## Crystals that contain titanium and their maximum atomic spin moment and band gap

We calculated the maximum atomic spin moment and band gap of 7 crystals that contain titanium with PBE+U, using SIESTA 5.4.2, and the results are collected in the table. The structures used here were not relaxed with the same method. They had been relaxed earlier with PBE. The mean atomic mass is not a calculated result. It follows directly from the formula.

| crystal | structure | max. spin moment of an atom (μB) | band gap (eV) | mean atomic mass (u) |
|---|---|---|---|---|
| TiVO4 | P2_1/m | 1.005 | 1.526 | 27.13 |
| HfTi2VO8 | Cm | 1.038 | 1.554 | 37.76 |
| TiCoO3 | R-3 | 2.663 | 2.025 | 30.96 |
| YTiAl2O6 | Imm2 | 0.931 | 2.321 | 28.67 |
| Ti2MnCdO6 | R3 | 4.618 | 2.437 | 35.91 |
| TiMnO3 | R-3 | 4.493 | 2.537 | 30.16 |
| MgTi2MnO6 | R3 | 4.540 | 2.566 | 27.10 |

As a rule, though not a strict one, the crystals with a larger maximum atomic spin moment are also those with a larger band gap. One exception is HfTi2VO8 compared with YTiAl2O6. Although the maximum atomic spin moment of HfTi2VO8 is larger, at 1.038 μB against 0.931 μB, its band gap of 1.554 eV is smaller than the 2.321 eV of YTiAl2O6. Of all the crystals listed, Ti2MnCdO6 has the largest maximum atomic spin moment (4.618 μB) and YTiAl2O6 the smallest (0.931 μB).